## Record of distance to the site's neighbours and change in volume per atom for point defects in crystals that contain barium

Runs in MACE with MACE-MPA-0 gave the distance to the site's neighbours and change in volume per atom of the 20 point defects in crystals that contain barium listed in the table.

```
crystal	crystal structure	defect	mean distance to neighbours (Å)	change in volume (%)
Ba3ZrSn2O9	P4/mmm	Sr-doped, cell of 30 atoms	2.95	-0.8
BaSrRu2O6	Imm2	8.33% N	1.84	0.0
BaIF	P4/nmm	O-doped, cell of 24 atoms	2.60	1.8
BaPtSb	P-6m2	Fe-doped, cell of 24 atoms	2.63	-0.1
Ba3C	P6_3/mcm	16.7% Zr	2.06	-12.7
Ba2LaAg3O7	Pmmm	14.3% N	2.02	0.4
BaSi2	Pnma	W-doped, cell of 24 atoms	2.60	-0.5
BaSr3Cu2O6	C2	16.7% Li	2.11	-0.1
Ba2I2O	Ibam	12.5% Se	3.73	-2.8
Ba3ZrNb2O9	P-3m1	16.7% Bi	2.29	3.5
Ba2HfTaO6	P4/mmm	3.33% N	1.98	0.2
Ba2TaSnO6	P4/mmm	25% K	2.96	-4.5
BaPt5	P6/mmm	6.67% Zn	2.69	-0.4
BaCaCd4Sb4	P2/m	25% Ga	3.11	-1.4
BaTiO3	R3m	8.33% N	1.78	2.0
BaAg5	P6/mmm	10% Zn, −0.8% biaxial strain in the (0001) plane	2.86	-1.2
BaGaCu2	R-3m	12.5% Ge	2.53	-0.1
Ba2MgGa7	P-4m2	10% La	3.51	-1.2
Ba2TiRuO6	Fm-3m	Zr-doped, cell of 40 atoms	2.09	2.1
BaSnO3	cubic perovskite	12.5% K	3.02	-0.4
```

- Of the crystals in the table, Ba3ZrNb2O9 with 16.7% Bi had the largest change in volume per atom (3.5 %) and Ba3C with 16.7% Zr the smallest change in volume per atom (-12.7 %).
- Crystals with a larger change in volume per atom mostly had a smaller distance to the site's neighbours.
- BaSnO3 with 12.5% K and Ba3C with 16.7% Zr were one exception. Although BaSnO3 with 12.5% K had the larger change in volume per atom (-0.4 %, against -12.7 % for Ba3C with 16.7% Zr), its distance to the site's neighbours of 3.02 Å was larger than the 2.06 Å of Ba3C with 16.7% Zr.